In this experiment 14 crystals of space group I-42m were calculated with HSE06 in VASP, and their volume per atom, density and band gap are set out below. Unlike the other quantities, the mean atomic mass requires no calculation beyond the formula.

| crystal | volume per atom (Å³) | density (g/cm³) | band gap (eV) | mean atomic mass (u) |
|---|---|---|---|---|
| Li3VO4 | 10.6 | 2.671 | 5.83 | 17 |
| Hf3SnO8 | 11.0 | 9.811 | 5.59 | 65 |
| ZnCu2GeS4 | 18.8 | 4.342 | 1.79 | 49 |
| NbCu3S4 | 19.1 | 4.475 | 1.29 | 51 |
| Cu2HgSiS4 | 19.5 | 5.150 | 1.67 | 61 |
| Cu2ZnSnS4 | 20.1 | 4.536 | 1.32 | 55 |
| TiCu2HgS4 | 20.4 | 5.125 | 1.30 | 63 |
| Li2AgPSe4 | 23.3 | 4.169 | 2.38 | 59 |
| AlCd2AgS4 | 23.4 | 4.326 | 2.50 | 61 |
| Mg2AlCuSe4 | 24.0 | 3.936 | 2.75 | 57 |
| AlGaTl2Se4 | 26.8 | 6.364 | 1.10 | 103 |
| AlCd2AgSe4 | 26.8 | 5.224 | 1.86 | 84 |
| Mg2InAgSe4 | 27.2 | 4.480 | 2.23 | 73 |
| AlCd2AgTe4 | 33.1 | 5.462 | 1.76 | 109 |

On the whole, the mean atomic mass is higher where the density is higher. A departure from this is found for Cu2ZnSnS4 and AlCd2AgS4. Although the density of Cu2ZnSnS4 is higher (4.536 g/cm³ versus 4.326 g/cm³), its mean atomic mass is lower (55 u versus 61 u). The volume per atom of AlCd2AgS4 is 23.4 Å³, while that of Cu2ZnSnS4 is 20.1 Å³. This difference outweighs the heavier atoms of AlCd2AgS4 and makes it the less dense crystal.